The table lists densities of states near the Fermi level for 6 crystals of space group R-3m that contain sulfur, calculated with LAK in VASP. All structures had been relaxed with PBEsol before these calculations. The mean atomic mass is not a calculated result. It follows from the chemical formula.

```
crystal   DOS within 0.2 eV of the Fermi level (states/eV per atom)  mean atomic mass (u)
Pd3Bi2S2                                                       0.40                 114.5
Cd5TeS4                                                        0.10                  81.8
Co3Sn2S2                                                       0.26                  68.3
Ni3Sn2S2                                                       0.39                  68.2
NbInS4                                                         0.43                  56.0
NaTiS2                                                         0.63                  33.7
```

Crystals with a higher mean atomic mass tend to have a lower density of states near the Fermi level. The tendency does not hold in every case. Compare Pd3Bi2S2 and Co3Sn2S2: the former has the higher mean atomic mass (114.5 u against 68.3 u), but its density of states near the Fermi level is higher (0.40 states/eV per atom against 0.26 states/eV per atom). The highest density of states near the Fermi level in the table belongs to NaTiS2 (0.63 states/eV per atom), the lowest density of states near the Fermi level to Cd5TeS4 (0.10 states/eV per atom).